Computed density, longitudinal speed of sound and lattice parameter c for a set of crystals of space group I-42m that contain oxygen

What follows is a table of 8 crystals of space group I-42m that contain oxygen together with their density, longitudinal speed of sound and lattice parameter c, each value calculated with PBE in the unnamed plane-wave code.

| crystal | density (g/cm³) | longitudinal speed of sound (km/s) | c (Å) |
|---|---|---|---|
| ZnBe3O4 | 3.987 | 9.053 | 7.917 |
| Be3CdO4 | 4.717 | 7.604 | 7.928 |
| MgBe3O4 | 2.944 | 10.270 | 7.869 |
| CaBe3O4 | 3.046 | 8.519 | 7.355 |
| Na3BiO4 | 4.024 | 3.822 | 10.263 |
| Be3HgO4 | 6.572 | 6.342 | 8.034 |
| Be3CoO4 | 3.835 | 9.139 | 7.913 |
| Zr2GeSnO8 | 6.170 | 6.569 | 10.603 |

For most pairs of crystals in the table, the one whose density is higher also has the larger lattice parameter c. Not every pair fits the tendency. The density of Be3CdO4 (4.717 g/cm³) is higher than that of Na3BiO4 (4.024 g/cm³), but the lattice parameter c of Be3CdO4, 7.928 Å, is smaller than the 10.263 Å found for Na3BiO4.

The highest density in this set belongs to Be3HgO4 (6.572 g/cm³), and the lowest density belongs to MgBe3O4 (2.944 g/cm³). For ZnBe3O4 and Na3BiO4, the density is almost equal, at 3.987 g/cm³ and 4.024 g/cm³, whereas the lattice parameter c is clearly different, at 7.917 Å and 10.263 Å.